## Table of net spin moments per atom for crystals that contain aluminium

For 13 crystals that contain aluminium, the net spin moments per atom were calculated with PW91. The program used was GPAW 26.7.0. The table below shows the results. All structures had first been relaxed with PBEsol. The properties were then calculated with another method. Unlike the other columns, the mean atomic mass is fixed by the formula and needs no calculation.

```
crystal            mean atomic mass (u)  net moment per atom (μB)
AlCoCu2 (P4mm)                     53.3                      0.05
Mn2AlB2 (Cmmm)                     31.7                      0.08
Al3CoCu2 (P4/mmm)                  44.5                      0.08
Al2CoCu (P4/mmm)                   44.1                      0.09
TiAl2BiO6 (R3)                     40.7                      0.10
TiAl2BiO6 (R32)                    40.7                      0.10
Al4CoCu3 (P3m1)                    44.7                      0.12
Al5CoW2 (P4/mmm)                   70.2                      0.20
VAlSe2O2 (Cmmm)                    44.6                      0.23
AlCoRh (P3m1)                      62.9                      0.33
AlFe (CsCl type)                   41.4                      0.35
YMnAl (P4/nmm)                     56.9                      0.78
Cr4AlCuS8 (F-43m)                  39.6                      0.85
```

Cr4AlCuS8 has the largest net spin moment per atom, 0.85 μB. AlCoCu2 has the smallest, 0.05 μB. There is no clear trend linking the mean atomic mass to the net spin moment per atom in this set of crystals.